# Computed longitudinal speed of sound and Young's modulus for a set of crystals that contain oxygen

We start with 13 crystals that contain oxygen. Their longitudinal speed of sound and Young's modulus were calculated with PBEsol in GPAW, and the table shows the results. The mean atomic mass was not obtained from the calculations but simply worked out from each formula.

| crystal | structure | mean atomic mass (u) | longitudinal speed of sound (km/s) | Young's modulus (GPa) |
|---|---|---|---|---|
| Ca4Se3O | Pm-3m | 51.7 | 5.42 | 95 |
| BaMgC2O6 | R-3m | 28.2 | 5.72 | 92 |
| CdSnO3 | R32 | 55.8 | 5.52 | 133 |
| BaTeO4 | I4_1/a | 54.8 | 4.19 | 66 |
| YBiO3 | P3m1 | 69.2 | 4.82 | 112 |
| Si2As2O | Cmc2_1 | 44.4 | 4.40 | 69 |
| TiCd2SnO6 | R3 | 48.7 | 5.74 | 128 |
| ZnCdO2 | P-4m2 | 52.4 | 4.99 | 70 |
| SiGe2SnO8 | Imm2 | 35.0 | 8.20 | 317 |
| Lu2VPO8 | I-4m2 | 46.7 | 6.01 | 161 |
| Cu7AgO4 | R-3m | 51.4 | 4.27 | 10 |
| Sr2ZrTiO6 | P4/m | 41.0 | 7.53 | 254 |
| Ba2BiAsO6 | Fm-3m | 65.5 | 5.54 | 178 |

A higher longitudinal speed of sound and a higher Young's modulus tend to go together in these crystals, even if not every crystal fits the pattern. BaMgC2O6 and CdSnO3 are an example that does not fit. Although the longitudinal speed of sound of BaMgC2O6 is higher (5.72 km/s, versus 5.52 km/s for CdSnO3), its Young's modulus is lower (92 GPa, versus 133 GPa). Of all the crystals in the table, SiGe2SnO8 has the highest Young's modulus, at 317 GPa, and Cu7AgO4 the lowest Young's modulus, at 10 GPa.